Table of effective hole mass and minimum direct gap for crystals of three elements

Below are 6 crystals of three elements with their effective hole mass and minimum direct gap. All values were calculated with LDA using VASP. The crystal structures were relaxed with PBE before these calculations.

| crystal | structure | hole mass (mₑ) | minimum direct gap (eV) |
|---|---|---|---|
| MgWO4 | I4_1/amd | 3.140 | 4.40 |
| Na2SO | P31m | 2.683 | 1.36 |
| CsS2O6 | R-3m | 0.838 | 0.81 |
| ZrHf3O8 | P1 | 1.855 | 4.19 |
| ScInN2 | R-3m | 0.413 | 1.36 |
| Al7As6P | Imm2 | 0.372 | 1.34 |

- The largest effective hole mass in the table belongs to MgWO4, at 3.140 mₑ, and the smallest effective hole mass belongs to Al7As6P, at 0.372 mₑ.
- In most cases, the crystals with a larger effective hole mass also show a larger minimum direct gap.
- Not every pair fits. The effective hole mass of Na2SO is larger than that of ZrHf3O8 (2.683 mₑ against 1.855 mₑ), and still the minimum direct gap of Na2SO is smaller (1.36 eV against 4.19 eV).